Values of Fermi velocity and density of states near the Fermi level for 9 crystals that contain titanium follow. They were calculated with PBE in GPAW.

\begin{tabular}{lrrr}
\hline
crystal & structure & mean Fermi velocity (×10⁵ m/s) & DOS within 0.2 eV of the Fermi level (states/eV per atom) \\
\hline
Ti2CN & R-3m & 5.896 & 0.34 \\
TiWC2 & P-6m2 & 2.562 & 0.68 \\
TiSiGe & Imm2 & 5.702 & 0.52 \\
TiTaGe2 & R-3m & 3.983 & 0.62 \\
HfTi & Cmmm & 2.895 & 1.94 \\
TiVGe2 & Immm & 3.917 & 0.61 \\
TiSiSnC & P3m1 & 1.882 & 0.78 \\
TiVCN & R3m & 4.131 & 0.44 \\
TiMoN & R3m & 3.637 & 0.56 \\
\hline
\end{tabular}

Crystals with a higher density of states near the Fermi level mostly have a lower Fermi velocity. The trend does not hold for TiTaGe2 and TiMoN. TiTaGe2 has the higher density of states near the Fermi level, 0.62 states/eV per atom against 0.56 states/eV per atom, but its Fermi velocity is higher, 3.983 ×10⁵ m/s against 3.637 ×10⁵ m/s. Averaged over the 3 crystals that contain nitrogen, the density of states near the Fermi level is 0.45 states/eV per atom. Over the others it is 0.86 states/eV per atom. The density of states near the Fermi level is highest for HfTi (1.94 states/eV per atom) and lowest for Ti2CN (0.34 states/eV per atom).